The table lists elastic constant C11, longitudinal speed of sound, elastic constant C44 and mean nearest-neighbour distance for 12 crystals of space group Pm-3m. We compute every value with PBEsol, running VASP.

| crystal | C11 (GPa) | longitudinal speed of sound (km/s) | C44 (GPa) | mean nearest-neighbour distance (Å) |
|---|---|---|---|---|
| Rb3BrO | 42.4 | 3.1 | 8 | 2.9515 |
| K3BrO | 49.2 | 4.0 | 11 | 2.8017 |
| Na3IO | 59.9 | 4.2 | 23 | 2.5293 |
| Sr3PbO | 92.1 | 4.0 | 40 | 2.7748 |
| Ti3CoSi8 | 130.0 | 6.3 | 45 | 2.3203 |
| Sc3SnB | 208.3 | 6.4 | 64 | 2.4930 |
| Sc3InC | 230.7 | 6.8 | 84 | 2.4396 |
| Sc3AlC | 234.2 | 8.3 | 83 | 2.4209 |
| Sc3GaC | 248.3 | 7.5 | 82 | 2.4014 |
| KB6 | 335.1 | 10.8 | 79 | 1.8746 |
| Al8Pt3Ru5 | 376.6 | 6.2 | 126 | 2.5589 |
| Hf3TiC4 | 545.1 | 6.7 | 173 | 2.2707 |

Elastic constant C11 and elastic constant C44 tend to move together here: a higher elastic constant C11 usually comes with a higher elastic constant C44. Take KB6 and Sc3InC. The elastic constant C11 of KB6 is higher, 335.1 GPa against 230.7 GPa, but its elastic constant C44, 79 GPa, is lower than that of Sc3InC, 84 GPa. We change a single element down the group, and the elastic constant C11 follows no single direction: Sc3AlC 234.2 GPa, Sc3GaC 248.3 GPa, Sc3InC 230.7 GPa.